Films that contain antimony, surface energy and mean nearest-neighbour distance

This table holds the calculated surface energy and mean nearest-neighbour distance of 8 films that contain antimony. The calculations were done in UPET at the PET-MAD-S 1.6 level.

```
crystal             crystal structure    film  surface energy (J/m²)  mean nearest-neighbour distance (Å)
ZnSnSb2(110)                    I-42d   4.4 Å                  0.477                               2.6688
CoSbS(001)                       Pbca  11.5 Å                  0.903                               2.2773
K5Ba2Sb3(100)                  I4/mmm  11.6 Å                  0.331                               3.5004
IrSbS(100)                     Pmn2_1   9.6 Å                  1.575                               2.3990
Ga2In2SbAs3(11-20)                R3m  10.6 Å                  0.550                               2.5337
Ga3Sb2As(010)                    Imm2  12.7 Å                  0.548                               2.5239
AlIn2SbP2(11-20)                P-3m1   3.8 Å                  0.409                               2.4811
In2SbAs(11-20)                    R3m   8.8 Å                  0.475                               2.6756
```

The surface energy and the mean nearest-neighbour distance tend to move in opposite directions: where the surface energy is higher, the mean nearest-neighbour distance is usually smaller. An exception: ZnSnSb2(110) has a surface energy of 0.477 J/m² and AlIn2SbP2(11-20) one of 0.409 J/m², so the surface energy of ZnSnSb2(110) is higher. Even so, the mean nearest-neighbour distance of ZnSnSb2(110) (2.6688 Å) is larger than that of AlIn2SbP2(11-20) (2.4811 Å). The mean nearest-neighbour distance is largest for K5Ba2Sb3(100) (3.5004 Å) and smallest for CoSbS(001) (2.2773 Å).